Computed minimum direct gaps across crystals that contain magnesium

This table summarizes minimum direct gaps of 16 crystals that contain magnesium, as computed at the HSE06 level with VASP 6.6.1. All structures had previously been relaxed at the PBE level. Mean atomic mass is derived from composition, not from the calculations.

| crystal | structure | mean atomic mass (u) | minimum direct gap (eV) |
|---|---|---|---|
| La2MgTiO6 | P2_1/c | 44.6 | 4.8 |
| Mg3PbS4 | R3m | 51.0 | 2.4 |
| MgS | rock salt | 28.2 | 4.7 |
| Mg2Cd2Te3Se | Amm2 | 91.9 | 1.9 |
| MgCdSe2 | P3m1 | 73.7 | 2.3 |
| Mg2CdN2 | P-3m1 | 37.8 | 1.7 |
| MgF2 | fluorite | 20.8 | 9.1 |
| MgZnSe2 | Cmmm | 61.9 | 2.8 |
| Mg2SiSnN4 | I-4 | 31.4 | 3.6 |
| MgAl2C2 | P-3m1 | 20.5 | 3.9 |
| Mg2ZnCd3Se5S | P3m1 | 73.2 | 1.9 |
| MgZn3O4 | Pmm2 | 35.6 | 2.8 |
| MgZnO2 | Pmn2_1 | 30.4 | 3.5 |
| MgZn3F8 | Immm | 31.0 | 6.7 |
| MgTe | wurtzite | 76.0 | 3.1 |
| MgZnTe2 | P-4m2 | 86.2 | 2.3 |

Across the set, minimum direct gap spans 1.7 eV (Mg2CdN2) to 9.1 eV (MgF2). Crystals with a higher mean atomic mass tend to have a smaller minimum direct gap. Compared with Mg2CdN2, MgTe has a higher mean atomic mass (76.0 u versus 37.8 u) and yet a larger minimum direct gap (3.1 eV versus 1.7 eV). The trend is also broken by La2MgTiO6, whose mean atomic mass (44.6 u) is higher than that of MgZnO2 (30.4 u) but whose minimum direct gap (4.8 eV) is larger than the 3.5 eV found for MgZnO2. Among the 4 crystals that contain cadmium, the mean minimum direct gap is 1.9 eV. For all others it is 4.1 eV.